# Point defects in crystals that contain sulfur: outward shift of the neighbours and density of states near the Fermi level

Calculations with PBEsol in VASP 6.6.1 gave the outward shift of the neighbours and density of states near the Fermi level of 14 point defects in crystals that contain sulfur shown in the table.

| crystal | crystal structure | defect | mean outward shift of neighbours (Å) | DOS within 0.4 eV of the Fermi level (states/eV per atom) |
|---|---|---|---|---|
| TaNbSe2S2 | – | Ta vacancy, sheet, cell of 35 atoms | −0.1 | 0.44 |
| TiSn3Se4S4 | C2/m | Sn-on-Se antisite, cell of 24 atoms | 0.2 | 0.29 |
| ReMoS4 | – | Mo vacancy, sheet, cell of 35 atoms | −0.1 | 0.17 |
| TaBiSN2 | P-6m2 | S vacancy (6-fold site), cell of 29 atoms | 0.0 | 0.20 |
| Co2NiS4 | spinel | Ni vacancy, cell of 27 atoms | 0.0 | 0.57 |
| CuRh2S4 | spinel | Cu vacancy, cell of 27 atoms | 0.0 | 0.57 |
| Au2S3I | R-3m | I vacancy, cell of 23 atoms | 0.0 | 0.52 |
| Co3Si2SeS | R3m | Co-on-Si antisite (8-fold site), cell of 28 atoms | 0.0 | 0.62 |
| LiTiS2 | P-3m1 | Li-on-Ti antisite, cell of 36 atoms | 0.0 | 0.37 |
| Sn4Te3SeS4 | R3m | Sn-on-Te antisite, cell of 24 atoms | 0.0 | 0.36 |
| TiS | NiAs type | S vacancy, cell of 35 atoms | 0.1 | 0.67 |
| Li4SO3 | P3m1 | Li vacancy (site 4 of 4), cell of 31 atoms | 0.0 | 0.11 |
| GaCuS2 | R-3m | Cu vacancy, cell of 27 atoms | 0.1 | 0.41 |
| Cd2SeS | R-3m | S vacancy, cell of 27 atoms | 0.2 | 0.13 |

Of all entries, the S vacancy in TiS has the highest density of states near the Fermi level, at 0.67 states/eV per atom, and the Li vacancy in Li4SO3 the lowest, at 0.11 states/eV per atom. There is no evident relation between density of states near the Fermi level and outward shift of the neighbours among these crystals.